# Calculated change in volume per atom and distance to the site's neighbours of point defects in crystals that contain copper

Here are 8 point defects in crystals that contain copper with their change in volume per atom and distance to the site's neighbours. Every value was computed with PBEsol, and the runs were done in VASP.

| crystal | crystal structure | defect | change in volume (%) | mean distance to neighbours (Å) |
|---|---|---|---|---|
| YCuAsP | P4/nmm | 12.5% Pb | 1.931 | 2.9395 |
| CuAg5Sn2 | Pmm2 | 12.5% Ge | -0.895 | 2.8801 |
| Al7Co2Cu2Ru4 | Cm | 25% Mo | 1.537 | 2.7902 |
| Co2CuAg | P-6m2 | 25% Au | 7.389 | 2.7041 |
| Al8CuPt3 | Cmmm | Pb-doped, cell of 24 atoms | 2.934 | 2.6664 |
| Al4Ni3Cu | P4/mmm | Li-doped, cell of 32 atoms | 0.930 | 2.5751 |
| NiCu | CsCl type | 25% Ge | 1.968 | 2.4307 |
| MgCuO2 | P2_1/m | 12.5% N | 1.238 | 2.1350 |

Among these crystals, YCuAsP with 12.5% Pb has the largest distance to the site's neighbours, at 2.9395 Å, while MgCuO2 with 12.5% N has the smallest distance to the site's neighbours, at 2.1350 Å. The distance to the site's neighbours does not follow the change in volume per atom in any obvious way here.